# Computed density and volume per atom for crystals of four elements

The table lists the density and volume per atom of 7 crystals of four elements, as calculated with r2SCAN+D3(BJ) in GPAW 26.7.0. The mean atomic mass was obtained from the formula, not from the calculations.

| crystal | mean atomic mass (u) | density (g/cm³) | volume per atom (Å³) |
|---|---|---|---|
| WMo3Se2S6 (Cm) | 68.5 | 6.143 | 18.5 |
| W2Mo2Se3S5 (Cm) | 79.7 | 7.029 | 18.8 |
| PdPtTe2S2 (Pm) | 103.5 | 8.209 | 20.9 |
| ReMoTe2S2 (P-6m2) | 100.2 | 7.760 | 21.5 |
| Ga4SiGeSe2 (I-4) | 67.2 | 4.802 | 23.2 |
| TiSiP2I2 (Pm) | 65.3 | 4.113 | 26.4 |
| Na3LiBr2Cl2 (Cmm2) | 38.3 | 2.208 | 28.8 |

The density is highest for PdPtTe2S2 and lowest for Na3LiBr2Cl2, with values of 8.209 g/cm³ and 2.208 g/cm³ respectively. Ranking by mean atomic mass and ranking by density give the same sequence of crystals, with no exceptions.